**Computed effective electron mass, minimum direct gap and effective hole mass of crystals of two elements**

We calculated the effective electron mass, minimum direct gap and effective hole mass of 6 crystals of two elements with PBEsol+SOC, using FLEUR, and collected the results in the table below. Before these calculations, all structures were relaxed with PBEsol.

```
crystal,structure,electron mass (mₑ),minimum direct gap (eV),hole mass (mₑ)
Li2S,antifluorite,0.39,4.186,0.7
Li2Te,antifluorite,0.35,2.859,0.4
Na2Se,antifluorite,0.23,1.880,0.7
Na2Te,antifluorite,0.20,1.770,0.5
SrTe,rock salt,0.33,2.084,0.3
Li2O,antifluorite,0.51,5.307,1.3
```

The effective electron mass is largest for Li2O (0.51 mₑ) and smallest for Na2Te (0.20 mₑ). The minimum direct gap and the effective electron mass put the crystals in exactly the same order. On average, the effective electron mass is 0.42 mₑ for the 3 crystals that contain lithium and 0.25 mₑ for all others.